Films that contain aluminium: calculated ionisation energy, band gap and surface energy

The following table gives calculated values of ionisation energy, band gap and surface energy for 17 films that contain aluminium. The calculations were carried out in the unnamed plane-wave code at the PBEsol level.

```
crystal	crystal structure	film	ionisation energy (eV)	band gap (eV)	surface energy (J/m²)
GaAlN2(110)	P4/mmm	16.6 Å	4.4	0.8	1.2
Al4PN3(11-20)	P3m1	8.2 Å	4.5	0.9	1.0
AlGa2InSb4(11-20)	R3m	11.0 Å	4.6	0.5	0.5
Al2GaSb3(11-20)	P3m1	10.9 Å	4.7	0.4	0.6
AlIn2Sb2As(11-20)	P3m1	8.8 Å	4.8	0.8	0.4
Al4GaSb5(11-20)	R3m	8.7 Å	4.8	0.6	0.6
AlIn2SbP2(100)	Imm2	6.3 Å	4.9	0.2	0.7
AlIn2Cu3O6(100)	C2/m	15.2 Å	5.0	0.4	1.2
Al2CuAgTe4(100)	I-42m	12.1 Å	5.0	0.4	0.8
AlGaIn2As4(010)	Cm	8.3 Å	5.1	1.0	0.6
Al2GaBSb2As2(010)	Cm	8.0 Å	5.1	0.8	0.6
Al4SbAsP2(11-20)	R3m	8.0 Å	5.2	0.8	0.7
Al2In3As5(11-20)	R3m	4.2 Å	5.3	1.7	0.5
Al2Ga3SbP4(11-20)	R3m	3.9 Å	5.5	1.8	0.6
Al3SbAsP(010)	Cm	4.1 Å	5.6	1.8	0.6
LaAlO3(11-20)	R-3c	5.4 Å	5.9	3.7	1.3
AlGaO3(010)	Cc	8.4 Å	7.2	3.1	1.1
```

The ionisation energy of AlGaO3(010), 7.2 eV, is the highest in the set, whereas that of GaAlN2(110), 4.4 eV, is the lowest. As a rule, though not without exceptions, the crystals with a higher ionisation energy are also those with a larger band gap.

One pair that departs from this trend is AlIn2Cu3O6(100) and Al4PN3(11-20). Although the ionisation energy of AlIn2Cu3O6(100) is higher (5.0 eV compared with 4.5 eV), its band gap of 0.4 eV is smaller than the 0.9 eV found for Al4PN3(11-20). The mean ionisation energy amounts to 6.0 eV among the 3 crystals that contain oxygen and to 5.0 eV among the remaining ones.